This table shows the minimum direct gap and mean nearest-neighbour distance of 10 crystals that contain aluminium. None of the values is measured: all were calculated in VASP with LDA.

| crystal | minimum direct gap (eV) | mean nearest-neighbour distance (Å) |
|---|---|---|
| Al2CO (P-6m2) | 1.872 | 1.9801 |
| Sc2AlN3 (C2/m) | 1.157 | 2.1042 |
| NaAlH2CO5 (Imma) | 5.149 | 1.3351 |
| Al5SbAs2P2 (Imm2) | 0.935 | 2.4319 |
| YAlN2 (I4_1/amd) | 0.997 | 2.0296 |
| AlAgH2CO5 (Imma) | 2.592 | 1.3378 |
| Al3B5N8 (Pmm2) | 2.870 | 1.5032 |
| Al3SbP2 (Imm2) | 0.578 | 2.4011 |
| Al3InP4 (Pmm2) | 1.392 | 2.3726 |
| LiAlO2 (P6_3/mmc) | 4.066 | 1.7801 |

The minimum direct gap of NaAlH2CO5, 5.149 eV, is the largest in the table, while that of Al3SbP2, 0.578 eV, is the smallest. The mean nearest-neighbour distance and the minimum direct gap tend to move in opposite directions: where the mean nearest-neighbour distance is larger, the minimum direct gap is mostly smaller. We should not read too much into this tendency. For Al3InP4 the mean nearest-neighbour distance is 2.3726 Å and for YAlN2 it is 2.0296 Å, so Al3InP4 has the larger mean nearest-neighbour distance. Its minimum direct gap, however, is larger, at 1.392 eV against 0.997 eV. The tendency does not hold for LiAlO2 and AlAgH2CO5 either. Of the two, LiAlO2 has the larger mean nearest-neighbour distance, 1.7801 Å against 1.3378 Å for AlAgH2CO5, while its minimum direct gap, 4.066 eV, is larger than the 2.592 eV found for AlAgH2CO5. On average, the minimum direct gap is 3.420 eV for the 4 crystals that contain oxygen and 1.321 eV for the rest.

Calculations of this kind do not tell us whether all of these crystals can actually be made, and some of them exist only on paper.